# Computed Drude plasma energy, basal-plane product of resistivity and mean free path and mean nearest-neighbour distance for a set of crystals of space group R3m that contain nitrogen

The following values of Drude plasma energy, basal-plane product of resistivity and mean free path and mean nearest-neighbour distance for 12 crystals of space group R3m that contain nitrogen are calculated, not measured. The calculations used r2SCAN as implemented in the unnamed plane-wave code.

```
crystal  Drude plasma energy (eV)  basal-plane product of resistivity and mean free path (×10⁻¹⁶ Ω m²)  mean nearest-neighbour distance (Å)
In2AsN                        1.9                                                                 49.8                               2.2968
AlInSbN                       2.8                                                                 33.1                               2.1559
Hf2CN                         4.3                                                                 17.2                               2.1326
Ti2InN                        3.4                                                                 14.9                               2.3126
Ti2CN                         4.2                                                                 13.1                               1.9970
VWN                           4.0                                                                 11.1                               2.0672
RuWN                          3.9                                                                 10.6                               2.1488
TiVCN                         5.1                                                                  8.1                               2.0826
ZrNbCN                        6.3                                                                  8.0                               2.2488
HfTaCN                        6.9                                                                  7.7                               2.2279
TiNbCN                        6.5                                                                  7.2                               2.1597
VWCN                          5.2                                                                  6.9                               2.0612
```

Knowing the basal-plane product of resistivity and mean free path of a crystal in this set gives little indication of its mean nearest-neighbour distance. The largest mean nearest-neighbour distance here belongs to Ti2InN (2.3126 Å), and the smallest to Ti2CN (1.9970 Å). It should be borne in mind that such calculations do not establish whether all of these crystals can be made. Some are only on paper.